## Minimum optical phonon frequency, mean nearest-neighbour distance and maximum zone-centre phonon frequency without LO shift calculated for crystals of space group P6/mmm

Listed below are the minimum optical phonon frequency, mean nearest-neighbour distance and maximum zone-centre phonon frequency without LO shift of 13 crystals of space group P6/mmm. The values were calculated with MACE 0.3.16 at the MACE-MPA-0 level. The mean atomic mass is not a calculated result but follows directly from the chemical formula.

```
crystal   mean atomic mass (u)  min. optical phonon at Γ (cm⁻¹)  mean nearest-neighbour distance (Å)  max. phonon at Γ, no LO shift (cm⁻¹)
ScB2                     22.19                           374.66                               2.0488                                   729
KAl4IO6                  30.83                           -60.92                               2.0164                                  1046
VAl2                     34.97                           -41.33                               2.5647                                   379
TaMn2B6                  39.52                           106.13                               1.9154                                   903
HfCo6Si6                 53.89                           -62.56                               2.3635                                   436
ScZn5                    61.98                            32.48                               2.6336                                   266
ErP2                     76.40                           112.02                               2.5915                                   205
CdCo                     85.67                           -58.53                               2.6275                                   231
NbRh6Ge6                 88.17                          -102.74                               2.5296                                   300
LaCu2                    88.67                           106.58                               2.7338                                   171
Ir6MoSi6                109.06                          -153.25                               2.4627                                   482
ZrPt6Si6                110.02                          -134.58                               2.5164                                   400
BaAu5                   187.03                            21.62                               2.9351                                   126
```

A higher maximum zone-centre phonon frequency without LO shift is generally accompanied by a smaller mean nearest-neighbour distance, although the trend is not strict. This tendency is not followed by ScZn5 and ErP2. Although the maximum zone-centre phonon frequency without LO shift of ScZn5 is higher (266 cm⁻¹ against 205 cm⁻¹), its mean nearest-neighbour distance of 2.6336 Å is larger than the 2.5915 Å of ErP2. Among the crystals listed, BaAu5 exhibits the largest mean nearest-neighbour distance, at 2.9351 Å, while TaMn2B6 exhibits the smallest, at 1.9154 Å. By convention, imaginary phonon frequencies are shown as negative numbers in the table. Any such frequency implies that the structure is not stable in its present form.